**Results for crystals that contain tellurium: elastic constant C13 and Poisson's ratio**

All values in the table come from MACE-MPA-0 calculations in MACE, and they cover the elastic constant C13 and Poisson's ratio of 11 crystals that contain tellurium.

```json
[
  {"crystal": "Ge4Te3Se", "structure": "P4/mmm", "C13 (GPa)": 6, "Poisson's ratio": 0.2470},
  {"crystal": "KLuTe2", "structure": "R-3m", "C13 (GPa)": 17, "Poisson's ratio": 0.2541},
  {"crystal": "NbTe4", "structure": "P4/mcc", "C13 (GPa)": 19, "Poisson's ratio": 0.2517},
  {"crystal": "MgSnTeS", "structure": "P4/mmm", "C13 (GPa)": 19, "Poisson's ratio": 0.2836},
  {"crystal": "CdTe", "structure": "wurtzite", "C13 (GPa)": 20, "Poisson's ratio": 0.3417},
  {"crystal": "In2CdTe4", "structure": "I-4", "C13 (GPa)": 21, "Poisson's ratio": 0.2824},
  {"crystal": "GeSnTeS", "structure": "R3m", "C13 (GPa)": 26, "Poisson's ratio": 0.3164},
  {"crystal": "MgZn5TeS5", "structure": "P3m1", "C13 (GPa)": 36, "Poisson's ratio": 0.3449},
  {"crystal": "Zn3Te2S", "structure": "I-4m2", "C13 (GPa)": 40, "Poisson's ratio": 0.3080},
  {"crystal": "Ta3Te4", "structure": "P6_3/m", "C13 (GPa)": 50, "Poisson's ratio": 0.2577},
  {"crystal": "PdPtTe2", "structure": "P-3m1", "C13 (GPa)": 85, "Poisson's ratio": 0.4198}
]
```

On the whole, the elastic constant C13 rises with the Poisson's ratio in this table. Against this, CdTe has a higher Poisson's ratio than Ta3Te4 (0.3417 against 0.2577), while its elastic constant C13 is lower: 20 GPa against 50 GPa. Of all the crystals here, PdPtTe2 has the highest Poisson's ratio (0.4198) and Ge4Te3Se the lowest (0.2470).